# A survey of distance to the site's neighbours and change in volume per atom in point defects in crystals that contain phosphorus

Below, 16 point defects in crystals that contain phosphorus are compared by their distance to the site's neighbours and change in volume per atom, each calculated with PBEsol as implemented in VASP 6.6.1.

```json
[
  {"crystal": "AuPO4", "crystal structure": "C2/c", "defect": "12.5% Se", "mean distance to neighbours (Å)": 2.1919, "change in volume (%)": 13.6},
  {"crystal": "Cs2Ni3P2I2", "crystal structure": "Fmm2", "defect": "8.33% Cu", "mean distance to neighbours (Å)": 2.2763, "change in volume (%)": 0.7},
  {"crystal": "CsMn2P2", "crystal structure": "I4/mmm", "defect": "10% As", "mean distance to neighbours (Å)": 2.3606, "change in volume (%)": 0.7},
  {"crystal": "CaCuP", "crystal structure": "P6_3/mmc", "defect": "Ge-doped, cell of 24 atoms", "mean distance to neighbours (Å)": 2.3611, "change in volume (%)": 1.6},
  {"crystal": "Al3Ga2As3P2", "crystal structure": "Cm", "defect": "16.7% Si", "mean distance to neighbours (Å)": 2.3669, "change in volume (%)": -0.8},
  {"crystal": "GaP", "crystal structure": "wurtzite", "defect": "S-doped, cell of 36 atoms", "mean distance to neighbours (Å)": 2.4340, "change in volume (%)": 0.3},
  {"crystal": "TaWMo2P4", "crystal structure": "Amm2", "defect": "25% S", "mean distance to neighbours (Å)": 2.4526, "change in volume (%)": -0.2},
  {"crystal": "AlInP2", "crystal structure": "R3m", "defect": "Mg-doped, cell of 28 atoms", "mean distance to neighbours (Å)": 2.5264, "change in volume (%)": 0.9},
  {"crystal": "GaAlP2", "crystal structure": "P-4m2", "defect": "Se-doped, cell of 32 atoms", "mean distance to neighbours (Å)": 2.5277, "change in volume (%)": 0.6},
  {"crystal": "In4SbP3", "crystal structure": "P-43m", "defect": "Si-doped, cell of 32 atoms", "mean distance to neighbours (Å)": 2.5325, "change in volume (%)": -1.7},
  {"crystal": "Ga3As2P", "crystal structure": "P3m1", "defect": "Sn-doped, cell of 24 atoms", "mean distance to neighbours (Å)": 2.5708, "change in volume (%)": 3.0},
  {"crystal": "Li2GaPTe", "crystal structure": "P4/mmm", "defect": "Se-doped, cell of 25 atoms", "mean distance to neighbours (Å)": 2.6191, "change in volume (%)": 1.4},
  {"crystal": "Al2InP3", "crystal structure": "P3m1", "defect": "Pb-doped, cell of 24 atoms", "mean distance to neighbours (Å)": 2.6769, "change in volume (%)": 3.2},
  {"crystal": "LiLaCdP2", "crystal structure": "Pmmm", "defect": "16.7% Ga", "mean distance to neighbours (Å)": 2.7034, "change in volume (%)": -0.7},
  {"crystal": "In6Sb5P", "crystal structure": "Pm", "defect": "Sn-doped, cell of 24 atoms", "mean distance to neighbours (Å)": 2.7960, "change in volume (%)": -0.1},
  {"crystal": "SnPbPCl", "crystal structure": "R3m", "defect": "S-doped, cell of 28 atoms", "mean distance to neighbours (Å)": 2.9102, "change in volume (%)": 0.5}
]
```

We find no consistent pattern linking the change in volume per atom to the distance to the site's neighbours in this table. At one end of the range sits AuPO4 with 12.5% Se, with a change in volume per atom of 13.6 %. At the other end is Si-doped In4SbP3, with -1.7 %.